**Point defects in crystals that contain tin: gap between filled and empty levels and outward shift of the neighbours**

Here are calculated gap between filled and empty levels and outward shift of the neighbours for 13 point defects in crystals that contain tin. The calculations were done with r2SCAN+rVV10 in the unnamed plane-wave code.

| crystal | crystal structure | defect | gap between filled and empty levels (eV) | mean outward shift of neighbours (Å) |
|---|---|---|---|---|
| CdCu2SnS4 | I-42m | Cd-on-S antisite, cell of 32 atoms | 0.00 | 0.29 |
| Ge4SnTe4Se | R3m | Se-on-Ge antisite (site 3 of 4), cell of 30 atoms | 0.00 | 0.20 |
| GeSnTeSe | Pm | Te-on-Sn antisite (next to 2 Se and 1 Te), cell of 32 atoms | 0.13 | 0.14 |
| PtSn2Se3S3 | Cm | Pt vacancy, cell of 35 atoms | 0.00 | 0.11 |
| SnPb5Se2S4 | Cmmm | S-on-Pb antisite (site 3 of 3), cell of 24 atoms | 0.00 | 0.11 |
| HfSn2SeS5 | P3m1 | S-on-Se antisite, cell of 36 atoms | 1.22 | -0.02 |
| SnPb5Te4S2 | Pm | S-on-Te antisite (site 1 of 4), cell of 24 atoms | 0.52 | -0.14 |
| SnPS3 | Pc | S vacancy (site 3 of 6), cell of 39 atoms | 2.08 | -0.19 |
| PbSnS2 | Amm2 | Sn-on-S antisite (1-fold site), cell of 24 atoms | 0.00 | -0.22 |
| SiSnS4 | P-4m2 | S vacancy (next to 2 Sn), cell of 23 atoms | 0.12 | -0.23 |
| CuAgHgSnTe4 | I-4 | Hg vacancy, cell of 31 atoms | 0.00 | -0.27 |
| Si3Ge5Sn2 | C2 | Si vacancy (site 2 of 2), cell of 29 atoms | 0.00 | -0.31 |
| GeSnSeS | Pm | S vacancy (next to 1 Ge and 2 Sn), cell of 31 atoms | 0.55 | -0.33 |

I see no clear relation between gap between filled and empty levels and outward shift of the neighbours in this table.